The table below lists the elastic constant C13, density and elastic constant C33 of 12 crystals of three elements. All values were calculated with MACE-MPA-0 in MACE.

```json
[
  {"crystal": "TiSiO4 (I-4)", "C13 (GPa)": 9, "density (g/cm³)": 2.01, "C33 (GPa)": 48.2},
  {"crystal": "Al8P7N (R3m)", "C13 (GPa)": 59, "density (g/cm³)": 2.39, "C33 (GPa)": 189.9},
  {"crystal": "Na3SeS2 (P4/mmm)", "C13 (GPa)": 8, "density (g/cm³)": 2.91, "C33 (GPa)": 88.3},
  {"crystal": "LiGaS2 (R3m)", "C13 (GPa)": 17, "density (g/cm³)": 3.22, "C33 (GPa)": 104.5},
  {"crystal": "In5P3N2 (R3m)", "C13 (GPa)": 51, "density (g/cm³)": 5.26, "C33 (GPa)": 150.6},
  {"crystal": "ScInO2 (P6_3/mmc)", "C13 (GPa)": 46, "density (g/cm³)": 5.39, "C33 (GPa)": 360.8},
  {"crystal": "Sc5In2N7 (R-3m)", "C13 (GPa)": 83, "density (g/cm³)": 5.49, "C33 (GPa)": 303.6},
  {"crystal": "ZrCrN2 (R-3m)", "C13 (GPa)": 158, "density (g/cm³)": 6.89, "C33 (GPa)": 331.6},
  {"crystal": "Al5CoRu4 (P4/mmm)", "C13 (GPa)": 110, "density (g/cm³)": 7.50, "C33 (GPa)": 353.6},
  {"crystal": "FeCoPd (P3m1)", "C13 (GPa)": 94, "density (g/cm³)": 9.36, "C33 (GPa)": 305.1},
  {"crystal": "V2CoAu (P4/mmm)", "C13 (GPa)": 135, "density (g/cm³)": 10.61, "C33 (GPa)": 203.3},
  {"crystal": "Ta4NiRu (I422)", "C13 (GPa)": 169, "density (g/cm³)": 14.94, "C33 (GPa)": 343.4}
]
```

As a rule, crystals with a higher elastic constant C13 also have a higher density, though the tendency is not strict. One exception is Al8P7N. Its elastic constant C13 is higher than that of LiGaS2 (59 GPa against 17 GPa), yet its density is lower (2.39 g/cm³ against 3.22 g/cm³). Among these crystals the elastic constant C13 is highest for Ta4NiRu and lowest for Na3SeS2, with values of 169 GPa and 8 GPa.